# Computed values of minimum direct gap and electron affinity for films that contain tin

Listed here are the minimum direct gap and electron affinity of 9 films that contain tin, each value calculated with PBEsol in the unnamed plane-wave code.

| crystal | crystal structure | film | minimum direct gap (eV) | electron affinity (eV) |
|---|---|---|---|---|
| ZnSnF6(10-10) | R-3 | 6.0 Å | 2.5 | 6.1 |
| SnO2(0001) | P3_121 | 10.4 Å | 1.8 | 5.6 |
| GeSn4Te5(100) | I4 | 9.8 Å | 0.6 | 3.8 |
| CaSnO3(10-11) | R-3 | 9.1 Å | 2.3 | 2.9 |
| SiGe3Sn2(11-20) | P3m1 | 4.2 Å, H-capped | 1.9 | 3.2 |
| Li2SnN2(11-20) | P-3m1 | 4.9 Å | 0.5 | 3.8 |
| GeSn2N4(010) | P2_1/m | 6.6 Å | 0.4 | 5.5 |
| Si3Sn(11-20) | P3m1 | 6.0 Å, H-capped | 2.3 | 3.1 |
| SnC(11-20) | wurtzite | 8.9 Å, H-capped | 2.2 | 2.5 |

I see no clear relation between the electron affinity and the minimum direct gap in this table.